### Data: minimum direct gap and density of crystals of four elements

Calculated minimum direct gap and density of 20 crystals of four elements are given below. Method: PBE. Program: VASP. Some of these crystals exist only on paper. The calculations do not show whether each can be made.

```
crystal,minimum direct gap (eV),density (g/cm³)
KLiSO4 (P6_3),5.4,2.287
Li2Be2GeS (P4mm),0.9,2.714
Mg8Te3SeS4 (P3m1),1.7,2.972
NaAsTeSe (P3m1),0.7,3.657
CaCdAsI (Pmm2),1.4,3.693
AlGa3AsP3 (Amm2),1.2,3.895
BaLiGaF6 (P-31c),6.2,3.965
Mg5Cd5Se8S2 (Cm),1.2,4.162
ZrTiGe2O6 (P4mm),2.9,4.558
Zr2TiSiO8 (Cmmm),1.6,4.785
Mg2InTlH6 (P4/mmm),2.1,4.786
LaSc2AlN4 (P2/m),0.4,5.013
La2Y2N3F3 (Pm),2.4,5.327
SrTi2SnO6 (Fm-3m),1.6,5.386
BaZrO2F2 (R3m),4.1,5.438
MgCd2GeO4 (Amm2),0.6,5.501
LaYNb2O8 (I-4),4.0,5.545
Zr2CuSbO6 (P4/mmm),0.7,5.560
Cd5PbTe5Se (P3m1),0.5,5.573
BaZrAl2O6 (I-42m),3.0,5.667
```

Density: maximum 5.667 g/cm³ (BaZrAl2O6), minimum 2.287 g/cm³ (KLiSO4). The data show no clear dependence of minimum direct gap on density. Of the crystals listed, 4 contain sulfur. Their mean density is 3.034 g/cm³, against 4.897 g/cm³ for the others. SrTi2SnO6 and BaZrO2F2 have nearly the same density (5.386 g/cm³ and 5.438 g/cm³) but clearly different minimum direct gaps (1.6 eV and 4.1 eV).